Computed band gap and effective hole mass for single layers

We calculated the band gap and effective hole mass of 9 single layers. The calculations used LDA and were run in SIESTA. These calculations start from structures relaxed with a different method, PBEsol.

<table>
<tr><th>crystal</th><th>band gap (eV)</th><th>hole mass (mₑ)</th></tr>
<tr><td>Sb2S3</td><td>1.064</td><td>2.11</td></tr>
<tr><td>Sb2Te3</td><td>0.773</td><td>0.77</td></tr>
<tr><td>Sb2Se3</td><td>0.778</td><td>0.59</td></tr>
<tr><td>ZrPtSn2Se4S4</td><td>0.550</td><td>0.43</td></tr>
<tr><td>HfSn3Se4S4</td><td>0.307</td><td>0.41</td></tr>
<tr><td>SnSeS</td><td>0.816</td><td>0.38</td></tr>
<tr><td>PtSnSe2S2</td><td>0.712</td><td>0.38</td></tr>
<tr><td>GaTe</td><td>1.538</td><td>0.32</td></tr>
<tr><td>HfSeS</td><td>0.488</td><td>0.17</td></tr>
</table>

Of all crystals in the table, Sb2S3 has the largest effective hole mass and HfSeS the smallest. No clear link between the effective hole mass and the band gap appears in these results. The mean effective hole mass is 1.16 mₑ for the 3 crystals that contain antimony, and 0.35 mₑ for the others.